The maximum shift of a host atom, defect formation energy and outward shift of the neighbours of 8 point defects in crystals that contain hafnium are listed in the table below. All values were calculated at the SevenNet-l3i5 level with SevenNet.

| crystal | crystal structure | defect | max. shift of a host atom (Å) | defect formation energy (eV) | mean outward shift of neighbours (Å) |
|---|---|---|---|---|---|
| Zr2HfN3 | I4/mmm | Hf-on-Zr antisite, cell of 30 atoms | 0.064 | -0.2 | -0.1 |
| Zr2HfTiO8 | P-42m | Ti-on-Zr antisite, cell of 24 atoms | 0.179 | 1.6 | 0.0 |
| ZrHfO4 | Pc | Hf-on-Zr antisite, cell of 24 atoms | 0.031 | -0.6 | 0.0 |
| HfCo2Si2 | I4/mmm | Co-on-Hf antisite, cell of 25 atoms | 0.079 | 3.2 | 0.0 |
| HfTi3N4 | Pm-3m | Ti vacancy, cell of 31 atoms | 0.099 | 3.0 | 0.1 |
| HfO2 | P4_2/nmc | Hf vacancy, cell of 23 atoms | 0.440 | 6.0 | 0.1 |
| Hf4Al2CN | P-3m1 | Hf vacancy (next to 3 C), cell of 31 atoms | 0.129 | 4.6 | 0.1 |
| HfTiSi2O8 | Cmmm | O vacancy (next to 1 Hf, 1 O and 2 Si), cell of 23 atoms | 0.419 | 4.3 | 0.2 |

A higher defect formation energy is generally accompanied by a larger maximum shift of a host atom, although the trend is not strict. An exception is found for the Co-on-Hf antisite in HfCo2Si2 and the Ti-on-Zr antisite in Zr2HfTiO8. The defect formation energy of the Co-on-Hf antisite in HfCo2Si2 is higher (3.2 eV against 1.6 eV), yet its maximum shift of a host atom is smaller (0.079 Å against 0.179 Å). The defect formation energy ranges from -0.6 eV for the Hf-on-Zr antisite in ZrHfO4 to 6.0 eV for the Hf vacancy in HfO2. When the crystals are grouped, the 3 that contain zirconium show a mean defect formation energy of 0.3 eV, while the remainder show 4.2 eV.